# Computed volume per atom, density and formation energy in crystals of space group I4_1md that contain germanium

Using UPET 0.3.1 with PET-OMat-S, I calculated the volume per atom, density and formation energy of 9 crystals of space group I4_1md that contain germanium, as listed below. I took the mean atomic mass directly from the formula, as it did not come out of the calculations.

```
crystal    volume per atom (Å³)  density (g/cm³)  formation energy (eV/atom)  mean atomic mass (u)
LiAlGe                     20.7            2.844                     -0.0497                 35.52
LaMgGe                     26.0            5.013                     -0.5510                 78.61
BaAlGe                     28.5            4.595                     -0.4217                 78.98
LaAlGe                     23.7            5.578                     -0.7140                 79.51
CeAlGe                     22.3            5.961                     -0.6004                 79.91
WMoSi2Ge2                  14.5            9.189                     -0.1851                 80.20
SmAlGe                     21.9            6.320                     -0.6588                 83.32
LaIrGe                     23.1            9.689                     -0.8336                134.59
LaPtGe                     23.4            9.603                     -1.0951                135.54
```

The density ranged from 2.844 g/cm³ for LiAlGe up to 9.689 g/cm³ for LaIrGe. Crystals with a higher density mostly had a higher mean atomic mass as well. This did not hold for LaMgGe compared with BaAlGe. With a higher density of 5.013 g/cm³ against 4.595 g/cm³, LaMgGe still had a lower mean atomic mass, 78.61 u against 78.98 u. Density is the mean atomic mass over the volume per atom. For BaAlGe the volume per atom was 28.5 Å³, against 26.0 Å³ for LaMgGe, which was enough to make BaAlGe the less dense crystal even with its heavier atoms. Taking only the 5 crystals that contain aluminium, I got a mean density of 5.060 g/cm³. The others gave a mean of 8.373 g/cm³.